## Table of maximum atomic spin moment and band gap on the k-point mesh for crystals that contain rubidium

Calculations with r2SCAN in VASP gave the maximum atomic spin moment and band gap on the k-point mesh of 15 crystals that contain rubidium. The table shows the results. A separate relaxation with PBE+U gave the crystal structures used here. Gaps under 0.1 eV are given as zero. Unlike the other columns, the mean atomic mass is not computed. It is fixed by the formula.

```
crystal,structure,max. spin moment of an atom (μB),gap on the k-point mesh (eV),mean atomic mass (u)
Rb4Mn3CoF12,I4/mmm,4.6,1.50,40
Rb2MnAgF6,Fm-3m,4.0,0.00,45
RbFeBO3,P2_12_12_1,3.6,0.97,33
Rb3K3MnO4,P6_3mc,4.4,0.80,45
RbMgNiF6,Imma,2.2,1.03,31
Rb2NiF5,Cmcm,0.9,1.53,41
CsRbMn2O3,Pnma,4.2,0.48,54
RbKMnF4,P4/mmm,4.6,3.09,36
RbTiCoF7,Cmcm,2.8,1.50,33
RbV8O16,P-1,1.4,0.00,30
RbCrCdF6,Imma,2.9,2.82,40
RbK3Ni2O4,Cccm,1.5,0.32,38
RbNiF3,P6_3/mmc,1.7,3.24,40
Rb4BaV5O15,C2/m,0.6,0.00,39
Rb2MnFeF6,P4/mmm,4.6,1.31,40
```

The maximum atomic spin moment and the band gap on the k-point mesh appear unrelated in this table. The 6 crystals that contain oxygen have a mean band gap on the k-point mesh of 0.43 eV. The others have a mean of 1.78 eV.

Some of these crystals exist only on paper. Calculations of this kind do not show which of them can be made.